**Crystals of space group P-3m1 that contain nitrogen: minimum optical phonon frequency and maximum zone-centre phonon frequency without LO shift**

The values of minimum optical phonon frequency and maximum zone-centre phonon frequency without LO shift in the table come from PBEsol calculations in VASP on 9 crystals of space group P-3m1 that contain nitrogen.

| crystal | min. optical phonon at Γ (cm⁻¹) | max. phonon at Γ, no LO shift (cm⁻¹) |
|---|---|---|
| TiTaN2 | 194.8 | 547.07 |
| Ca2HN | 182.0 | 759.83 |
| HfMoN2 | 156.8 | 580.78 |
| Ti2TaC2N | 153.2 | 670.92 |
| Zr2TaC2N | 134.3 | 643.35 |
| Y2CN2O2 | 120.2 | 2134.74 |
| Hf2TaC2N | 108.5 | 657.00 |
| YScN2 | 92.5 | 597.66 |
| InBi2N3 | -99.5 | 426.19 |

The table places Y2CN2O2 at the top in maximum zone-centre phonon frequency without LO shift, with 2134.74 cm⁻¹, and InBi2N3 at the bottom, with 426.19 cm⁻¹. Sorting by the maximum zone-centre phonon frequency without LO shift leaves the minimum optical phonon frequency without any clear pattern. We report imaginary phonon frequencies as negative values in the table. Any such value means that the structure is not stable in this form. Some of these crystals exist only on paper, and calculations like these do not reveal whether every one of them can be made.